This section reports the transverse speed of sound, longitudinal speed of sound and elastic constant C33 of 15 crystals that contain phosphorus. The values were calculated with CP2K, using PBE.

| crystal | structure | transverse speed of sound (km/s) | longitudinal speed of sound (km/s) | C33 (GPa) |
|---|---|---|---|---|
| In4SbAs2P | I-42m | 2.182 | 3.938 | 68.63 |
| AlIn3Sb2P2 | R3m | 2.226 | 4.092 | 97.32 |
| AlGaSbP | P3m1 | 2.818 | 4.934 | 130.80 |
| InBSbP | P3m1 | 2.942 | 5.001 | 188.15 |
| InBP2 | R3m | 3.192 | 5.708 | 228.26 |
| TaP | I4_1md | 3.285 | 5.732 | 294.75 |
| AlInP2 | P-4m2 | 3.291 | 5.828 | 103.22 |
| WP | WC type | 3.446 | 5.970 | 521.86 |
| InBP2 | P-4m2 | 3.576 | 6.199 | 190.69 |
| Al2AsP | P-4m2 | 3.859 | 6.685 | 114.62 |
| NbP | I4_1md | 4.109 | 7.197 | 260.55 |
| TiNbPC | P4/mmm | 4.668 | 7.979 | 433.67 |
| AlBPN | P3m1 | 6.319 | 10.393 | 380.28 |
| BP | wurtzite | 7.466 | 11.360 | 450.77 |
| B2PN | R3m | 7.743 | 12.169 | 597.09 |

A broad positive relation between elastic constant C33 and longitudinal speed of sound is observed: a higher elastic constant C33 mostly goes with a higher longitudinal speed of sound. Compare InBP2 (R3m) and Al2AsP: the elastic constant C33 is higher for InBP2 (R3m) (228.26 GPa against 114.62 GPa), whereas the longitudinal speed of sound of InBP2 (R3m) is lower (5.708 km/s against 6.685 km/s). This does not follow the tendency.

The lowest elastic constant C33 was calculated for In4SbAs2P, 68.63 GPa, whereas B2PN reaches the highest elastic constant C33 in the set, 597.09 GPa. For the subset of 6 crystals that contain indium, the average elastic constant C33 amounts to 146.04 GPa, whereas the other crystals average 353.82 GPa.